Calculated band gap and density for crystals that contain oxygen

The table lists band gap and density for 9 crystals that contain oxygen, calculated with PBEsol in VASP.

| crystal | structure | band gap (eV) | density (g/cm³) |
|---|---|---|---|
| MgTiO3 | Imma | 1.898 | 4.0 |
| SiO2 | P2_1 | 5.576 | 2.2 |
| ScInB2O6 | R-3 | 4.080 | 4.5 |
| MgCu2O3 | P3m1 | 0.000 | 4.8 |
| VTlO3 | R-3 | 1.301 | 4.2 |
| Cs6CuAgO2 | P-6m2 | 1.507 | 4.4 |
| LiMoO2 | R-3m | 0.000 | 6.3 |
| Cr2AgBiO8 | I-4 | 1.307 | 6.2 |
| Zn5CoO6 | P3m1 | 0.000 | 5.7 |

The density of LiMoO2, 6.3 g/cm³, is the highest in the table. That of SiO2, 2.2 g/cm³, is the lowest. On the whole, band gap runs against density: the higher the density, the smaller the band gap, with exceptions. ScInB2O6 and VTlO3 go against this: ScInB2O6 has the higher density (4.5 g/cm³ against 4.2 g/cm³) but the larger band gap (4.080 eV against 1.301 eV). A further exception is Cr2AgBiO8 versus MgCu2O3. Despite the higher density of Cr2AgBiO8, 6.2 g/cm³ against 4.8 g/cm³, its band gap is larger, 1.307 eV against 0.000 eV.

Compared with measurement, band gaps calculated with PBEsol are usually too small. Calculations like these say nothing on whether all the crystals can be made. Some of them exist only on paper.